**Crystals that contain germanium: mean nearest-neighbour distance, effective electron mass and minimum direct gap**

Listed here are 8 crystals that contain germanium with their mean nearest-neighbour distance, effective electron mass and minimum direct gap, all calculated with r2SCAN using the unnamed code.

| crystal | structure | mean nearest-neighbour distance (Å) | electron mass (mₑ) | minimum direct gap (eV) |
|---|---|---|---|---|
| Ga2GeTe | I-42d | 2.52 | 0.043 | 0.7 |
| Cu2GeSe2S | Cmc2_1 | 2.30 | 0.074 | 0.3 |
| Cs2Ge2O3 | R-3m | 2.25 | 0.300 | 1.5 |
| ZnGeO2 | R-3m | 2.23 | 0.396 | 0.9 |
| Ge5SnN8 | R-3m | 1.94 | 0.190 | 1.8 |
| Ge3Sn3N8 | P-6 | 1.89 | 0.176 | 1.2 |
| Hf3GeO8 | P312 | 1.85 | 0.676 | 5.1 |
| ZrHfGe2O8 | I-4 | 1.83 | 1.037 | 4.9 |

On the whole, a larger mean nearest-neighbour distance goes with a smaller minimum direct gap. The tendency does not hold for Ga2GeTe and Cu2GeSe2S. Here the crystal with the larger mean nearest-neighbour distance, Ga2GeTe (2.52 Å against 2.30 Å), has the larger minimum direct gap (0.7 eV against 0.3 eV).